For 9 crystals of space group R3c that contain oxygen, the table gives the lattice parameter c and volume per atom as calculated with PBE using the unnamed code. No calculation is needed for the mean atomic mass, which the formula fixes.

| crystal | mean atomic mass (u) | c (Å) | volume per atom (Å³) |
|---|---|---|---|
| CoNiO3 | 33 | 13.1357 | 8.9 |
| GdGaO3 | 55 | 13.4679 | 11.8 |
| MnCoO3 | 32 | 13.5760 | 9.3 |
| DyGaO3 | 56 | 13.6499 | 11.8 |
| NaTaO3 | 50 | 13.7648 | 12.2 |
| CoRuO3 | 42 | 13.7903 | 10.3 |
| ZnSnO3 | 46 | 14.2088 | 11.7 |
| FeSbO3 | 45 | 14.4221 | 13.4 |
| ScBiO3 | 60 | 14.6219 | 14.1 |

Of the crystals listed, ScBiO3 has the largest lattice parameter c, at 14.6219 Å, and CoNiO3 the smallest, at 13.1357 Å. Where the lattice parameter c is larger, the volume per atom is usually larger as well.

One exception is CoRuO3. It has a larger lattice parameter c than GdGaO3, 13.7903 Å against 13.4679 Å, but a smaller volume per atom, 10.3 Å³ against 11.8 Å³. ZnSnO3 and NaTaO3 form a further exception: ZnSnO3 has the larger lattice parameter c (14.2088 Å against 13.7648 Å), yet its volume per atom is smaller than that of NaTaO3 (11.7 Å³ against 12.2 Å³). A mean lattice parameter c of 13.5007 Å holds for the 3 crystals that contain cobalt, and one of 14.0226 Å for the others.